### Results for films that contain nickel: density of states near the Fermi level, mean nearest-neighbour distance, work function and surface energy

Below are calculated density of states near the Fermi level, mean nearest-neighbour distance, work function and surface energy for 16 films that contain nickel. The values come from r2SCAN+rVV10 calculations run in the unnamed plane-wave code.

```
crystal         crystal structure    film  DOS within 0.2 eV of the Fermi level (states/eV per atom)  mean nearest-neighbour distance (Å)  work function (eV)  surface energy (J/m²)
Nb2Ni(100)                 I4/mcm  12.3 Å                                                        1.1                               2.5355                3.67                  2.964
HfNi3(0001)                  R-3m  19.0 Å                                                        0.3                               2.5147                4.69                  2.687
NiSn(010)                    Pnma   9.5 Å                                                        0.5                               2.5108                4.68                  1.599
NiSb2(010)                   Pnnm  12.5 Å                                                        0.5                               2.5000                4.71                  1.069
Ta2Ni3(110)                P4/nmm   6.6 Å                                                        0.6                               2.4871                4.77                  2.711
Al3NiPt(11-20)               P3m1   6.2 Å                                                        0.4                               2.4442                4.76                  1.879
NiPdSiGe(001)              P2_1/m  18.0 Å                                                        0.3                               2.3438                4.69                  1.619
NiGe(100)                    Pnma   5.3 Å                                                        0.6                               2.3231                4.66                  2.022
NiPtSi2(010)               Pmc2_1  11.6 Å                                                        0.5                               2.3101                4.77                  2.501
NiPtSiGe(010)              P2_1/m   7.1 Å                                                        0.5                               2.3060                4.88                  1.847
NiRuSi4(101)               P4/mmm   6.4 Å                                                        0.4                               2.3003                5.17                  1.422
Ni3Si(311)             Cu3Au type   4.2 Å                                                        0.9                               2.2378                4.96                  2.680
GaNi7P2(100)               I4/mmm   7.2 Å                                                        0.6                               2.2311                4.76                  2.144
BeNi(110)               CsCl type   5.5 Å                                                        0.4                               2.2105                5.16                  2.794
NiSi(110)                    Pnma   8.4 Å                                                        0.4                               2.2071                4.73                  2.350
LiNiSO(11-20)                P3m1   4.5 Å                                                        0.5                               1.9674                5.21                  1.017
```

Across the table, the work function largely falls as the mean nearest-neighbour distance rises. Compare NiPtSiGe(010) and NiSi(110): mean nearest-neighbour distance 2.3060 Å and 2.2071 Å, work function 4.88 eV and 4.73 eV. Despite the larger mean nearest-neighbour distance, NiPtSiGe(010) has the larger work function. Nb2Ni(100) and HfNi3(0001) are close in mean nearest-neighbour distance, at 2.5355 Å and 2.5147 Å, yet their work function differs markedly, 3.67 eV for Nb2Ni(100) and 4.69 eV for HfNi3(0001).